### Table of maximum gap near the Fermi level and substitution energy for aluminium-doped crystals

This table contains calculated values of the maximum gap near the Fermi level and substitution energy for 11 aluminium-doped crystals. The calculations were made with PBE in GPAW 26.7.0.

| crystal | crystal structure | defect | max. gap near the Fermi level (eV) | substitution energy (eV) |
|---|---|---|---|---|
| ZnCd2HgSe4 | Cm | Al-doped, cell of 32 atoms | 0.3 | -0.7 |
| HfPtSe2S2 | Imm2 | Al-doped, cell of 24 atoms | 0.3 | 2.1 |
| Si4Ge | R-3m | Al-doped, cell of 30 atoms | 0.3 | 0.7 |
| Be2SiGeAs4 | I-4 | Al-doped, cell of 40 atoms | 0.6 | -0.1 |
| CaCdF4 | R-3m | Al-doped, cell of 24 atoms | 3.8 | 2.8 |
| LiC | Immm | Al-doped, −1.5% biaxial strain in the (100) plane, cell of 32 atoms | 1.0 | 3.4 |
| MgZnSe2 | R-3m | Al-doped, cell of 28 atoms | 0.4 | -0.6 |
| Mg4ZnO5 | R-3m | Al-doped, cell of 40 atoms | 3.2 | -0.9 |
| Sn2SeS3 | Ima2 | Al-doped, cell of 24 atoms | 0.6 | -0.5 |
| Si3Ge3N8 | R3 | Al-doped, cell of 28 atoms | 3.0 | -1.3 |
| MgZnCd2Se4 | I-4 | Al-doped, cell of 32 atoms | 1.0 | 1.6 |

The highest substitution energy in the table is found for Al-doped LiC (3.4 eV), the lowest for Al-doped Si3Ge3N8 (-1.3 eV). No systematic connection between the maximum gap near the Fermi level and the substitution energy can be made out from the values listed.